**Computed density, volume per atom, band gap and longitudinal speed of sound for a set of crystals with the rock-salt structure**

The following table holds results for 16 crystals with the rock-salt structure, namely their density, volume per atom, band gap and longitudinal speed of sound. These were computed with WC in GPAW 26.7.0.

| crystal | density (g/cm³) | volume per atom (Å³) | band gap (eV) | longitudinal speed of sound (km/s) |
|---|---|---|---|---|
| ZnO | 7.0 | 9.7 | 0.880 | 6.4 |
| LiI | 4.3 | 26.0 | 4.310 | 3.2 |
| LiBr | 3.6 | 20.0 | 4.927 | 3.9 |
| BaO | 6.1 | 21.0 | 1.855 | 4.7 |
| TaGe | 11.9 | 17.7 | 0.000 | 4.6 |
| ScN | 4.4 | 11.1 | 0.000 | 10.0 |
| LaS | 5.8 | 24.6 | 0.000 | 5.1 |
| CdO | 8.3 | 12.9 | 0.000 | 5.1 |
| InN | 8.5 | 12.5 | 0.000 | 6.1 |
| GaN | 7.3 | 9.6 | 0.414 | 8.1 |
| SrTe | 5.0 | 36.1 | 1.585 | 3.6 |
| BaS | 4.4 | 32.0 | 1.972 | 4.3 |
| AlP | 3.0 | 16.0 | 0.000 | 7.6 |
| BaSe | 5.1 | 35.4 | 1.774 | 3.7 |
| TaC | 14.5 | 11.0 | 0.000 | 6.7 |
| CeS | 6.4 | 22.2 | 0.000 | 5.1 |

Looking at the longitudinal speed of sound column, ScN comes out on top with 10.0 km/s and LiI at the bottom with 3.2 km/s. Across most of the table, the crystals with a larger volume per atom are the ones with a lower longitudinal speed of sound. One exception is LaS compared with LiBr: its volume per atom is larger, 24.6 Å³ against 20.0 Å³, but its longitudinal speed of sound of 5.1 km/s is higher than the 3.9 km/s of LiBr. Among the crystals, 3 contain nitrogen. Their mean longitudinal speed of sound is 8.1 km/s, compared with 4.9 km/s for the remaining ones.